## Data set: change in volume per atom and distance to the site's neighbours of point defects in crystals that contain tungsten

Included here are 13 point defects in crystals that contain tungsten, each with its change in volume per atom and distance to the site's neighbours. The calculations were carried out in LAMMPS at the EAM level.

```
crystal  crystal structure                                                               defect  change in volume (%)  mean distance to neighbours (Å)
W                    Pm-3n                                                             3.12% Ti                   0.3                             2.98
TaWMo                 I4mm                                           Zr-doped, cell of 27 atoms                   0.6                             2.98
TiCu4W               F-43m                                                             12.5% Ta                   0.1                             2.86
W3Mo                  Cmmm                                                             8.33% Zr                   1.6                             2.79
TaW3Mo2                 Cm                                                               25% Zr                   0.7                             2.78
TiW7                  Cmmm                                                             14.3% Ta                   1.5                             2.78
Al5CuW2               Cmmm  Ni-doped, +1.6% biaxial strain in the (110) plane, cell of 32 atoms                  -0.2                             2.75
WMo3                  Immm                                                             16.7% Ta                   1.5                             2.74
W3Mo2               I4/mmm                                           Ta-doped, cell of 25 atoms                   0.4                             2.74
TaW                   Cmmm                                                             6.25% Fe                  -0.8                             2.74
WMo4                  C2/m                                                             12.5% Ta                   1.2                             2.74
FeW3                 Fm-3m                                           Cu-doped, cell of 32 atoms                  -0.7                             2.64
TaCo6W               P-6m2                                                             16.7% Ni                   0.8                             2.59
```

No consistent link between distance to the site's neighbours and change in volume per atom is apparent in these data. Ni-doped Al5CuW2 (2.75 Å) and WMo4 with 12.5% Ta (2.74 Å) are almost matched in distance to the site's neighbours, yet their change in volume per atom differs noticeably, at -0.2 % and 1.2 % respectively. W3Mo with 8.33% Zr has the largest change in volume per atom of all entries, at 1.6 %. At the other end is TaW with 6.25% Fe, with -0.8 %. The mean change in volume per atom is 1.0 % for the 6 crystals that contain molybdenum and 0.1 % for those that do not.